I ran PBE calculations in VASP for 17 crystals of space group P2/m, and the table collects the resulting formation energy and mean nearest-neighbour distance. No calculation lies behind the mean atomic mass. The formula fixes it.

```
crystal     formation energy (eV/atom)  mean atomic mass (u)  mean nearest-neighbour distance (Å)
Y4PClO4                        −3.0297                    49                                2.370
HfTi2GeO8                      −2.7810                    40                                1.962
Ta3IrO8                        −2.2049                    72                                2.001
BaSrSb4O12                     −1.9134                    50                                2.093
YSc5N6                         −1.8523                    33                                2.261
HfTi2N3                        −1.7218                    53                                2.159
Y2ScAlN4                       −1.4660                    38                                2.265
Co2PdPtO4                      −0.8612                    60                                1.936
ZrMo3N4                        −0.6567                    54                                2.190
Zr2TiSnTe8                     −0.6163                   114                                2.845
ZrPd2PtGe2                     −0.5074                   107                                2.645
TiPd2PtGe2                     −0.4384                   100                                2.647
CoPtRu2Si8                     −0.3586                    57                                2.374
SrCaAl4Si4                     −0.2972                    35                                2.634
TaSbSe5                        −0.2238                   100                                2.566
Ti2CoMo                        −0.0873                    63                                2.574
CuW3                            0.3017                   154                                2.647
```

If I sort the table by mean nearest-neighbour distance, Zr2TiSnTe8 comes out on top at 2.845 Å and Co2PdPtO4 at the bottom at 1.936 Å. I see a general tendency for the mean nearest-neighbour distance to be larger when the formation energy is higher. It is a tendency, not a law. The tendency does not hold for Co2PdPtO4 compared with Y4PClO4. Although the formation energy of Co2PdPtO4 is higher (−0.8612 eV/atom against −3.0297 eV/atom), its mean nearest-neighbour distance, 1.936 Å, is smaller than the 2.370 Å of Y4PClO4. TaSbSe5 and Zr2TiSnTe8 also go against the trend. With −0.2238 eV/atom, the formation energy of TaSbSe5 is higher than the −0.6163 eV/atom of Zr2TiSnTe8, but its mean nearest-neighbour distance is smaller, at 2.566 Å compared with 2.845 Å.